This table reports calculated minimum direct gaps for 7 crystals of space group I-42d. The calculations used PBEsol in FLEUR MaX-R8.1. The mean atomic mass follows from the formula alone and was not calculated.

\begin{tabular}{lrr}
\hline
crystal & mean atomic mass (u) & minimum direct gap (eV) \\
\hline
MgSiN2 & 20.10 & 3.57 \\
MgZnO2 & 30.42 & 1.95 \\
ScInN2 & 46.95 & 2.32 \\
MgCdTe2 & 97.98 & 1.50 \\
MgCdSe2 & 73.66 & 1.48 \\
InAgS2 & 71.70 & 0.26 \\
InBN2 & 38.41 & 1.89 \\
\hline
\end{tabular}

The data show a tendency for the minimum direct gap to be smaller in crystals whose mean atomic mass is higher. Comparing MgCdTe2 with InAgS2 gives a counterexample. The mean atomic mass of MgCdTe2 (97.98 u) exceeds that of InAgS2 (71.70 u), while the minimum direct gap of MgCdTe2 (1.50 eV) is larger than that of InAgS2 (0.26 eV). The smallest minimum direct gap in the table is that of InAgS2 (0.26 eV), and the largest minimum direct gap is that of MgSiN2 (3.57 eV). The mean minimum direct gap is 2.59 eV among the 3 crystals that contain nitrogen and 1.30 eV among the remainder.